**Table of band gap, ionisation energy and electron affinity for films that contain silicon**

Included here are 17 films that contain silicon, each with its band gap, ionisation energy and electron affinity. The calculations were carried out in VASP 6.6.1 at the HSE06 level. All structures were relaxed with r2SCAN in an earlier step, and were not relaxed again for these calculations.

\begin{tabular}{lrrrrr}
\hline
crystal & crystal structure & film & band gap (eV) & ionisation energy (eV) & electron affinity (eV) \\
\hline
CuSiAsS(11-20) & R3m & 3.8 Å & 2.010 & 5.8 & 3.83 \\
Si2Ge3Sn(100) & Pmn2\_1 & 8.1 Å, H-capped & 1.841 & 4.9 & 3.10 \\
CuSi2N3(110) & Cmc2\_1 & 4.7 Å & 4.249 & 6.4 & 2.19 \\
HfSiO4(100) & P-42\_1m & 9.0 Å & 6.380 & 8.6 & 2.19 \\
TiSiC2(11-20) & P3m1 & 9.7 Å & 1.726 & 4.6 & 2.86 \\
SrGaSiH(11-20) & P3m1 & 8.3 Å & 1.028 & 4.2 & 3.19 \\
ThSiO4(110) & I4\_1/amd & 5.0 Å & 5.347 & 7.9 & 2.53 \\
Ba2Si(111) & antifluorite & 4.6 Å & 0.447 & 2.3 & 1.81 \\
SiC(10-10) & wurtzite & 13.3 Å, H-capped & 3.572 & 5.5 & 1.97 \\
CrSi2(0001) & P6\_422 & 10.5 Å & 0.455 & 4.2 & 3.78 \\
Si5Sn(010) & Imm2 & 17.8 Å, H-capped & 1.115 & 4.6 & 3.48 \\
SnSiO4(110) & C222\_1 & 15.4 Å & 4.409 & 9.6 & 5.14 \\
CdSiSbN(11-20) & P3m1 & 3.9 Å & 2.432 & 5.5 & 3.02 \\
Si2GeN4(010) & P2\_1/m & 7.4 Å & 2.267 & 6.6 & 4.33 \\
Cu2SiSe3(010) & Cc & 17.4 Å & 1.178 & 5.7 & 4.57 \\
ZnSiO3(11-20) & R3m & 11.0 Å & 4.548 & 8.0 & 3.46 \\
Mg2Si(110) & antifluorite & 11.2 Å & 0.804 & 4.2 & 3.42 \\
\hline
\end{tabular}

- At 5.14 eV, the electron affinity of SnSiO4(110) is the largest in the table, whereas that of Ba2Si(111), at 1.81 eV, is the smallest.
- Sorting by ionisation energy does not bring the values of electron affinity into any recognisable order.
- Splitting the table, the 3 crystals that contain tin average 3.91 eV in electron affinity, and the remainder 3.08 eV.